The table lists the density and basal-plane Drude plasma energy of 11 crystals that contain carbon, calculated with r2SCAN in the unnamed code.

| crystal | structure | density (g/cm³) | basal-plane Drude plasma energy (eV) |
|---|---|---|---|
| Sc2AlC2 | I4/mmm | 3.40 | 4.536 |
| LaC2 | I4/mmm | 5.26 | 5.247 |
| MoSiC2 | R3m | 5.30 | 3.403 |
| NbAlC2 | P-6m2 | 5.56 | 2.137 |
| Zr3C2 | P-3m1 | 6.28 | 3.826 |
| HfTi2C2N | I4mm | 8.02 | 4.934 |
| Zr2Hf2C | P4/mmm | 9.48 | 3.613 |
| ZrHfC2 | P4/mmm | 9.54 | 3.253 |
| Hf2TiCN2 | P-3m1 | 10.97 | 5.955 |
| Hf2C | R-3m | 12.50 | 4.449 |
| W2SiC | P-6m2 | 13.49 | 3.538 |

The highest density belongs to W2SiC (13.49 g/cm³), the lowest density to Sc2AlC2 (3.40 g/cm³). The basal-plane Drude plasma energy does not follow the density in any evident way in this table.